Below are the shear modulus, lattice parameter a and elastic constant C11 of 8 crystals of space group P-4m2 that contain arsenic. These were computed, not measured. We used PBEsol as run in SIESTA.

\begin{tabular}{lrrr}
\hline
crystal & shear modulus (GPa) & a (Å) & C11 (GPa) \\
\hline
In2SbAs & 22 & 4.485 & 82.0 \\
In2AsP & 28 & 4.259 & 103.9 \\
Al2BiAs & 29 & 4.270 & 100.9 \\
Al3CuAs2Te2 & 30 & 4.140 & 112.6 \\
Al3CuAs2Se2 & 32 & 3.998 & 123.9 \\
AlInAs2 & 32 & 4.172 & 115.1 \\
Al2SbAs & 33 & 4.207 & 112.8 \\
B2SbAs & 100 & 3.562 & 256.3 \\
\hline
\end{tabular}

In2SbAs had the largest lattice parameter a in the table, 4.485 Å. B2SbAs had the smallest, 3.562 Å. A higher elastic constant C11 generally went with a smaller lattice parameter a. This was a tendency, not a strict rule. The tendency failed for AlInAs2 and Al3CuAs2Te2. AlInAs2 had a higher elastic constant C11 (115.1 GPa against 112.6 GPa). But its lattice parameter a of 4.172 Å was larger than the 4.140 Å of Al3CuAs2Te2. The 3 crystals that contain indium had a mean lattice parameter a of 4.305 Å. The others averaged 4.035 Å.